## Results for films with (010) faces that contain oxygen: band gap, electron affinity and ionisation energy

Below: band gap, electron affinity and ionisation energy for 11 films with (010) faces that contain oxygen, as calculated with PBE in CP2K 2026.2. Before these runs, the structures had been relaxed using r2SCAN.

| crystal | crystal structure | film | band gap (eV) | electron affinity (eV) | ionisation energy (eV) |
|---|---|---|---|---|---|
| ZrHfO4(010) | Pmmn | 7.1 Å | 3.5 | 2.4 | 5.98 |
| YNbO4(010) | Imm2 | 9.9 Å | 3.4 | 3.2 | 6.65 |
| PbSO3(010) | P2_1/m | 10.6 Å | 3.1 | 2.9 | 6.04 |
| NaHO(010) | P2_1/m | 6.7 Å | 2.7 | 1.4 | 4.05 |
| Y2O3(010) | Pccn | 12.1 Å | 2.4 | 1.8 | 4.17 |
| ZrO2(010) | P2_1/c | 10.4 Å | 2.1 | 1.5 | 3.61 |
| ZrGeO4(010) | Cmmm | 6.7 Å | 1.8 | 5.8 | 7.52 |
| NbVO5(010) | Cm | 9.2 Å | 1.7 | 5.1 | 6.82 |
| Zr2HfTiO8(010) | Cmmm | 10.3 Å | 1.6 | 5.3 | 6.89 |
| Ta2O5(010) | Cmmm | 19.7 Å | 1.0 | 4.6 | 5.53 |
| Au2O3(010) | Fdd2 | 12.8 Å | 0.3 | 6.3 | 6.58 |

At the top of the range for band gap stood ZrHfO4(010) with 3.5 eV, and at the bottom stood Au2O3(010) with 0.3 eV. The table showed a tendency for the band gap to be smaller in crystals whose electron affinity was larger. YNbO4(010) and ZrO2(010) were one exception. Although YNbO4(010) had the larger electron affinity (3.2 eV, against 1.5 eV for ZrO2(010)), its band gap of 3.4 eV was larger than the 2.1 eV of ZrO2(010).